Listed below are the electron affinity, mean nearest-neighbour distance and band gap of 13 films that contain sodium, each of them calculated at the PBE level with SIESTA 5.4.2.

```
crystal         crystal structure                     film  electron affinity (eV)  mean nearest-neighbour distance (Å)  band gap (eV)
Na2Ag4Te3(110)                  –   8 Å, Ag at the surface                     4.8                                2.927           0.45
NaS(10-10)                  P-62m                    4.4 Å                     2.2                                2.448           1.15
NaBeAs(11-20)            P6_3/mmc                    5.7 Å                     3.2                                2.371           1.21
Na2O(111)            antifluorite                   19.2 Å                     1.0                                2.436           1.74
Na2HgO2(110)               I4/mmm                    4.9 Å                     2.5                                2.147           1.92
Na2S(110)            antifluorite                    7.0 Å                     2.1                                2.792           2.02
Na2Se(110)                      –  10 Å, Na at the surface                     2.2                                2.898           2.10
NaLiSe(110)                     –  10 Å, Li at the surface                     2.8                                2.760           2.27
Na2BrCl(10-10)               R-3m                   10.8 Å                     2.0                                2.748           3.00
NaLuO2(001)              I4_1/amd                    5.0 Å                     1.3                                2.217           3.08
NaBr(110)               rock salt                   10.6 Å                     1.9                                2.942           3.69
K2NaF3(110)                     –  11 Å, Na at the surface                     1.3                                2.485           4.66
CsNaCl2(11-20)               R-3m                    4.4 Å                     0.5                                2.847           5.02
```

Looking across the table, the band gap is mostly smaller where the electron affinity is larger, even if this does not hold for every pair of crystals. An exception can be seen in NaLiSe(110) compared with Na2O(111), since NaLiSe(110) has a larger electron affinity (2.8 eV as opposed to 1.0 eV) but a larger band gap (2.27 eV as opposed to 1.74 eV). Of all the crystals listed, Na2Ag4Te3(110) shows the largest electron affinity (4.8 eV), while the smallest electron affinity belongs to CsNaCl2(11-20) (0.5 eV).